Volume per atom and density for crystals that contain iridium

We calculated volume per atom and density for 19 crystals that contain iridium. The method was PBEsol. The program was VASP 6.6.1. The results are listed below. Unlike the other columns, the mean atomic mass needs no calculation. It is fixed by the formula.

| crystal | structure | volume per atom (Å³) | density (g/cm³) | mean atomic mass (u) |
|---|---|---|---|---|
| K2Ir | antifluorite | 36.5 | 4.1 | 90.1 |
| IrBi | zinc blende | 27.7 | 12.0 | 200.6 |
| Cd3Ir | Cu3Au type | 17.4 | 12.7 | 132.4 |
| GaIr3Si2 | P6/mmm | 15.8 | 12.3 | 117.1 |
| Ba2IrO4 | I4/mmm | 15.2 | 8.3 | 75.8 |
| IrS | NiAs type | 14.9 | 12.5 | 112.1 |
| Ir2Ru5 | P1 | 14.8 | 14.3 | 127.1 |
| Pt3Ir | Cu3Au type | 14.8 | 21.8 | 194.4 |
| PtIr | R-3m | 14.5 | 22.1 | 193.7 |
| Ir2P | antifluorite | 14.2 | 16.2 | 138.5 |
| ZnIr | WC type | 13.7 | 15.6 | 128.8 |
| IrRu | R-3m | 13.7 | 17.8 | 146.6 |
| Rh3Ir | Cu3Au type | 13.6 | 15.2 | 125.2 |
| AuIrO2 | R-3m | 13.0 | 13.4 | 105.3 |
| BaNaIrH6 | F-43m | 12.9 | 5.1 | 39.8 |
| CaIrN2 | R-3m | 11.3 | 9.5 | 65.1 |
| CaIrO3 | Cmcm | 11.2 | 8.3 | 56.1 |
| IrO | CsCl type | 10.7 | 16.2 | 104.1 |
| IrO2 | Pa-3 | 9.7 | 12.8 | 74.7 |

Where the mean atomic mass is higher, the density is usually higher too. Compare IrBi with IrO. The mean atomic mass of IrBi, 200.6 u, is higher than the 104.1 u of IrO. The density of IrBi, 12.0 g/cm³, is lower than the 16.2 g/cm³ of IrO. This goes against the tendency. Of the two, IrBi has heavier atoms. It is still the less dense crystal. Its atoms take up more room, at 27.7 Å³ per atom against 10.7 Å³ for IrO. Density is mean atomic mass divided by volume per atom, so this explains the difference. The density ranges from 4.1 g/cm³ for K2Ir to 22.1 g/cm³ for PtIr.